Here we compare 11 crystals of space group C2/m that contain oxygen. We calculate their density, band gap and volume per atom with PBE, using SIESTA. We obtain the mean atomic mass from the formula alone, not from the calculations. Measured band gaps are usually larger than those that PBE gives.

```
crystal,mean atomic mass (u),density (g/cm³),band gap (eV),volume per atom (Å³)
Hf2GeSnO8,56,8.447,1.34,11.079
Cu7AgO4,51,6.181,0.50,13.807
HfTi2NbO8,41,5.920,0.00,11.573
Sb4PClO4,62,5.644,0.00,18.167
Ga2In2SiO8,40,5.288,1.35,12.686
VMn3O8,29,4.966,0.00,9.579
BaV2Cu3H2O10,33,4.548,0.00,12.006
Nb2O5,38,4.397,2.06,14.341
ScInSi2O7,30,4.077,3.20,12.142
LiNbO3,30,3.934,3.57,12.482
Li5SbO5,21,3.474,2.48,10.276
```

Where the density is higher, the mean atomic mass tends to be higher too. Cu7AgO4 and Sb4PClO4 break the tendency. The density is higher for Cu7AgO4 (6.181 g/cm³, against 5.644 g/cm³), while the mean atomic mass is lower for Cu7AgO4 (51 u, against 62 u).

We see that Sb4PClO4 is less dense than Cu7AgO4 despite its heavier atoms. Each atom of Sb4PClO4 takes up 18.167 Å³, while each atom of Cu7AgO4 takes up 13.807 Å³. Because density is mass per atom divided by volume per atom, the larger volume decides the outcome. The density ranges from 3.474 g/cm³ for Li5SbO5 to 8.447 g/cm³ for Hf2GeSnO8.